For 11 crystals of space group Cm, the table gives the density, volume per atom and minimum direct gap obtained from PBEsol calculations in VASP 6.6.1.

```
crystal,density (g/cm³),volume per atom (Å³),minimum direct gap (eV)
MgAl4GeN6,3.67,10.897,3.17
LuAl2GaO6,5.85,11.204,3.22
LaLu5Al2O12,8.23,12.704,4.01
Mg2GePbO4,6.21,13.128,1.72
HfIn2GeO7,6.38,14.023,2.49
K2BrClO6,2.92,16.443,3.78
Al2Ga5InP8,3.82,20.796,1.19
HfCu2HgSeS3,6.63,21.345,0.69
Al6SbAs5,3.81,23.904,0.97
Mg4TeS3,2.68,24.892,1.85
ZnCdSe2,5.53,25.206,0.77
```

In general, a larger minimum direct gap goes with a smaller volume per atom in this table. Compare LaLu5Al2O12 and MgAl4GeN6. Although the minimum direct gap of LaLu5Al2O12 is larger (4.01 eV against 3.17 eV), its volume per atom (12.704 Å³) is larger than the 10.897 Å³ of MgAl4GeN6. On average, the minimum direct gap is 3.04 eV for the 5 crystals that contain oxygen and 1.44 eV for the rest. The minimum direct gap ranges from 0.69 eV for HfCu2HgSeS3 to 4.01 eV for LaLu5Al2O12.